**Table of effective hole mass and minimum direct gap for crystals that contain indium**

I calculated the effective hole mass and minimum direct gap of 13 crystals that contain indium with mBJ in VASP 6.6.1, and the table below lists the results. The geometries come from an earlier relaxation with PBEsol. Mean atomic masses follow from the formulas and are given here only for comparison.

```
crystal    structure  hole mass (mₑ)  minimum direct gap (eV)  mean atomic mass (u)
In4SbAs2P       Pmm2             0.1                      0.4                  95.2
AlGaInAs3       P3m1             0.2                      1.0                  72.7
In2Cd3O6         R3m             1.3                      1.8                  60.3
Ga2InP3           R3             0.3                      1.9                  57.9
YGaIn2N4         I-4             2.8                      2.3                  55.5
AlGaInP3        P3m1             0.3                      2.0                  50.7
AlGaIn2N4        R3m             0.5                      1.3                  47.8
Ga3InN4         P3m1             0.7                      1.8                  47.5
ScInO3            Cm             3.4                      4.7                  41.6
ScGa2InO6         R3             2.5                      4.9                  39.5
InHF2         P4/mmm             0.8                      6.1                  38.5
AlInO3          R-3c             4.1                      3.9                  38.0
Sc4InN5         C2/m             0.7                      2.1                  36.5
```

AlInO3 has the largest effective hole mass in the table, 4.1 mₑ, and In4SbAs2P the smallest, 0.1 mₑ. On the whole, the effective hole mass is larger where the minimum direct gap is larger.

An exception I find is InHF2, whose minimum direct gap (6.1 eV) is larger than that of YGaIn2N4 (2.3 eV) while its effective hole mass (0.8 mₑ) is smaller than that of YGaIn2N4 (2.8 mₑ). For the 4 entries that contain oxygen, the mean effective hole mass comes to 2.8 mₑ, compared with 0.7 mₑ for all others.